Computed gap between filled and empty levels and maximum atomic spin moment of point defects in crystals that contain nitrogen

Listed below are 9 point defects in crystals that contain nitrogen with their gap between filled and empty levels and maximum atomic spin moment, all calculated with PBE in Quantum ESPRESSO. Before the calculations, each structure was relaxed with r2SCAN.

| crystal | crystal structure | defect | gap between filled and empty levels (eV) | max. spin moment of an atom (μB) |
|---|---|---|---|---|
| Si3Ge3N8 | P-6 | N-on-Ge antisite, cell of 28 atoms | 0.3 | 0.278 |
| Si2GeN4 | Pm | Sb-doped, cell of 28 atoms | 0.3 | 0.186 |
| Si5GeN8 | Pm | 12.5% C | 0.3 | 0.377 |
| Si2N2O | Cmc2_1 | B-doped, cell of 30 atoms | 0.1 | 0.195 |
| Zr3N4 | I-43d | Zr vacancy, cell of 27 atoms | 0.0 | 0.442 |
| ScAlN2 | P3m1 | Se-doped, cell of 36 atoms | 0.0 | 0.075 |
| YSc3Al2N6 | Cm | 16.7% C | 0.0 | 0.399 |
| Si3N4 | I-43d | Bi-doped, cell of 28 atoms | 0.0 | 0.134 |
| MgSnN2 | R3m | C-doped, cell of 28 atoms | 0.0 | 0.471 |

C-doped MgSnN2 has the largest maximum atomic spin moment in the table, at 0.471 μB, and Se-doped ScAlN2 the smallest, at 0.075 μB. Here, gap between filled and empty levels and maximum atomic spin moment show no consistent connection.